# Table of elastic constant C33, elastic constant C13, elastic constant C12 and lattice parameter a for crystals of space group P6_3mc that contain carbon

The table lists elastic constant C33, elastic constant C13, elastic constant C12 and lattice parameter a for 9 crystals of space group P6_3mc that contain carbon, calculated with PBEsol in the unnamed plane-wave code.

```json
[
  {"crystal": "ScAuC", "C33 (GPa)": 145.66, "C13 (GPa)": 96.0, "C12 (GPa)": 139.1, "a (Å)": 3.7675},
  {"crystal": "YInCO", "C33 (GPa)": 219.78, "C13 (GPa)": 83.8, "C12 (GPa)": 75.1, "a (Å)": 3.5824},
  {"crystal": "YScCO", "C33 (GPa)": 237.80, "C13 (GPa)": 99.5, "C12 (GPa)": 91.5, "a (Å)": 3.5143},
  {"crystal": "TiSiC2", "C33 (GPa)": 243.71, "C13 (GPa)": 129.9, "C12 (GPa)": 125.2, "a (Å)": 3.2217},
  {"crystal": "YGaCO", "C33 (GPa)": 254.03, "C13 (GPa)": 98.8, "C12 (GPa)": 81.7, "a (Å)": 3.4545},
  {"crystal": "HfSiC2", "C33 (GPa)": 267.69, "C13 (GPa)": 125.5, "C12 (GPa)": 98.2, "a (Å)": 3.3419},
  {"crystal": "YAlCO", "C33 (GPa)": 272.01, "C13 (GPa)": 105.5, "C12 (GPa)": 80.8, "a (Å)": 3.4256},
  {"crystal": "SnC", "C33 (GPa)": 295.38, "C13 (GPa)": 55.5, "C12 (GPa)": 85.7, "a (Å)": 3.5564},
  {"crystal": "VSiC2", "C33 (GPa)": 355.71, "C13 (GPa)": 124.5, "C12 (GPa)": 134.0, "a (Å)": 3.0984}
]
```

The largest lattice parameter a in the table belongs to ScAuC, at 3.7675 Å. At the other end is VSiC2, with 3.0984 Å. There is a tendency for the lattice parameter a to be smaller in crystals whose elastic constant C13 is higher. ScAuC and SnC go against this. The elastic constant C13 is 96.0 GPa for ScAuC and 55.5 GPa for SnC, while the lattice parameter a is 3.7675 Å for ScAuC and 3.5564 Å for SnC, so ScAuC has the larger lattice parameter a despite its higher elastic constant C13. Averaged over the 3 crystals that contain silicon, the lattice parameter a is 3.2207 Å, against 3.5501 Å for the rest.